## Calculated mean nearest-neighbour distance and density for a set of crystals of space group P4_2/mnm that contain fluorine

Calculations with PET-OMat-S in UPET provided the mean nearest-neighbour distance and density of the 6 crystals of space group P4_2/mnm that contain fluorine collected in the following table. Unlike the other quantities, the mean atomic mass is determined by the formula alone and was not calculated.

| crystal | mean nearest-neighbour distance (Å) | density (g/cm³) | mean atomic mass (u) |
|---|---|---|---|
| PdF2 | 2.1502 | 5.562 | 48 |
| CuF2 | 1.9564 | 4.855 | 34 |
| CoF2 | 2.0513 | 4.429 | 32 |
| FeF2 | 2.0412 | 4.059 | 31 |
| CrF2 | 2.0157 | 3.706 | 30 |
| Li2MnF6 | 1.8888 | 3.145 | 20 |

As a rule, though with some deviations, the crystals whose mean atomic mass is higher are also those whose mean nearest-neighbour distance is larger. CuF2 and FeF2 do not follow the tendency. The mean atomic mass is 34 u for CuF2 and 31 u for FeF2, so higher for CuF2, while the mean nearest-neighbour distance of CuF2 (1.9564 Å) is smaller than that of FeF2 (2.0412 Å).